The table below covers 11 crystals that contain hafnium. For each one it gives the static permittivity, minimum optical phonon frequency, band gap and volume per atom as I computed them with PBE in VASP.

```
crystal    structure  static relative permittivity  min. optical phonon at Γ (cm⁻¹)  band gap (eV)  volume per atom (Å³)
ZrHfO4         I-4m2                         14.95                            126.9          4.037                 14.37
HfSnO4      I4_1/amd                         29.44                             75.2          2.404                 13.25
HfSnO4        I4_1md                         19.32                             73.3          2.070                 12.69
HfSnO4          Cmmm                         17.87                            117.2          2.152                 12.68
Zr3HfO8           P2                         27.55                            117.7          4.279                 12.66
HfSn3O8           P2                         14.95                            119.1          1.991                 12.40
MgHfO3           R3c                         17.66                            152.7          5.181                 11.58
HfSiO4         I-4m2                         27.91                            115.8          4.057                 11.50
Zr2HfTiO8      I-42m                         38.69                             98.6          3.377                 11.22
HfTiSi2O8      I-4m2                         18.66                            141.0          2.507                 10.50
HfSiO4       P-42_1m                         35.68                             92.5          3.151                 10.28
```

The minimum optical phonon frequency and the static permittivity run against each other fairly well: a higher minimum optical phonon frequency mostly means a lower static permittivity, with some exceptions. It doesn't hold for every pair. For Zr2HfTiO8 I get a minimum optical phonon frequency of 98.6 cm⁻¹ and a static permittivity of 38.69, for HfSnO4 (I4_1md) a minimum optical phonon frequency of 73.3 cm⁻¹ and a static permittivity of 19.32, so Zr2HfTiO8 has the higher minimum optical phonon frequency but its static permittivity is higher. Another exception is HfTiSi2O8: its minimum optical phonon frequency is higher than that of HfSn3O8 (141.0 cm⁻¹ against 119.1 cm⁻¹), yet its static permittivity is higher (18.66 against 14.95). With a minimum optical phonon frequency of 117.2 cm⁻¹ for HfSnO4 (Cmmm) and 115.8 cm⁻¹ for HfSiO4 (I-4m2), the two are close, yet the static permittivity comes out at 17.87 and 27.91.